# Results for crystals of space group Pmm2: volume per atom, band gap and lattice parameter c

All values in the table were calculated with PBE+D3 using GPAW. They cover the volume per atom, band gap and lattice parameter c of 6 crystals of space group Pmm2.

```
crystal        volume per atom (Å³)  band gap (eV)  c (Å)
Al2In2BiSbAs2                29.547            0.0   6.19
ZnHgTeSe                     28.541            0.0   6.15
GaInSbAs                     29.063            0.0   6.16
AlGaIn2As4                   25.871            0.2   5.92
AlGaIn2As2P2                 24.447            0.6   5.82
ZnCdSeS                      23.699            1.0   5.80
```

Volume per atom and band gap mostly move in opposite directions in this set.